The following table gives calculated band gaps for 6 crystals of space group R3m that contain carbon. The calculations used LDA and were carried out in CP2K. The structures used here were first relaxed with PBE. The tabulated values were then calculated on those fixed structures. The mean atomic mass in the table is not a calculated result. It follows directly from the formula.

```
crystal,band gap (eV),mean atomic mass (u)
SnC4,0.000,33
Si6GeSnC6,0.000,31
Si6SnC7,0.697,27
SiC4,0.782,15
GeC4,0.796,24
Ti2Si3C5,0.973,24
```

Sorting by mean atomic mass and by band gap gives broadly opposite orders, since crystals with a higher mean atomic mass tend to have a smaller band gap. When Ti2Si3C5 and SiC4 are compared, the tendency is reversed: Ti2Si3C5 has the higher mean atomic mass, 24 u against 15 u, yet its band gap is larger, 0.973 eV against 0.782 eV. Do not expect a simple group trend in SiC4 0.782 eV, GeC4 0.796 eV, SnC4 0.000 eV. The band gap does not move consistently in one direction as the element changes. Splitting the table by whether the crystals contain tin gives a mean band gap of 0.232 eV for those 3 crystals and 0.850 eV for the rest.